Here we consider 16 crystals of space group P3m1 and report their formation energies, which were calculated at the rev-vdW-DF2 level with Quantum ESPRESSO. The mean atomic mass simply reflects the formula of each crystal and is not a calculated result.

```
crystal      mean atomic mass (u)  formation energy (eV/atom)
HfTaNbSe6                     103                      -0.969
NbWSe2S2                       83                      -0.898
Zr2Te3Se                      107                      -0.894
Al2Ge2Se2S3                    50                      -0.669
Ta2W2TeSe7                    117                      -0.629
HfMoTe3Se                     123                      -0.559
Zr2W2Te5Se3                   119                      -0.532
WMo3Te6Se2                    116                      -0.262
Ge2BiAsSe5                     92                      -0.221
Ge3Te2Se                       92                      -0.152
SiGe2PbTe5                    113                      -0.069
Zr3Ta3Ge2C4                    84                      -0.048
AuGe2SbTe5                    122                      -0.046
TaSi3Ge2C2                     54                       0.150
Si7GeC4                        26                       0.151
Ge2PbC                         91                       0.534
```

At one end of the range stands Ge2PbC, with a formation energy of 0.534 eV/atom, and at the other HfTaNbSe6, with -0.969 eV/atom. Knowing the mean atomic mass of a crystal in this set says little about its formation energy. A similar mean atomic mass does not guarantee a similar formation energy. For Ge3Te2Se and Ge2PbC, the mean atomic masses are 92 u and 91 u, while the formation energies are -0.152 eV/atom and 0.534 eV/atom.

Whether all of these crystals can be prepared is not something these calculations can show, and a number of them exist only on paper.